**Computed density of states at the Fermi level and surface energy across films that contain germanium**

Runs with PBE in the unnamed plane-wave code give the density of states at the Fermi level and surface energy of 7 films that contain germanium shown below.

```json
[
  {"crystal": "WSiGe(110)", "crystal structure": "I4mm", "film": "11.6 Å", "DOS at the Fermi level (states/eV per atom)": 0.70, "surface energy (J/m²)": 1.9},
  {"crystal": "NiPtSiGe(010)", "crystal structure": "Pmc2_1", "film": "6.0 Å", "DOS at the Fermi level (states/eV per atom)": 0.53, "surface energy (J/m²)": 1.7},
  {"crystal": "NiRuGe2(100)", "crystal structure": "P2_1", "film": "14.3 Å", "DOS at the Fermi level (states/eV per atom)": 0.45, "surface energy (J/m²)": 1.4},
  {"crystal": "Ni2SiGe(001)", "crystal structure": "P2_1/m", "film": "11.5 Å", "DOS at the Fermi level (states/eV per atom)": 0.43, "surface energy (J/m²)": 1.3},
  {"crystal": "TiGe(0001)", "crystal structure": "P6_3/mmc", "film": "12.7 Å", "DOS at the Fermi level (states/eV per atom)": 0.40, "surface energy (J/m²)": 1.2},
  {"crystal": "Si2GeC(11-20)", "crystal structure": "R3m", "film": "6.9 Å", "DOS at the Fermi level (states/eV per atom)": 0.29, "surface energy (J/m²)": 0.5},
  {"crystal": "Li2AgGe(0001)", "crystal structure": "R-3m", "film": "14.4 Å", "DOS at the Fermi level (states/eV per atom)": 0.15, "surface energy (J/m²)": 0.5}
]
```

Crystals with a higher density of states at the Fermi level tend to have a higher surface energy as well. At the top in density of states at the Fermi level stands WSiGe(110) with 0.70 states/eV per atom, at the bottom Li2AgGe(0001) with 0.15 states/eV per atom.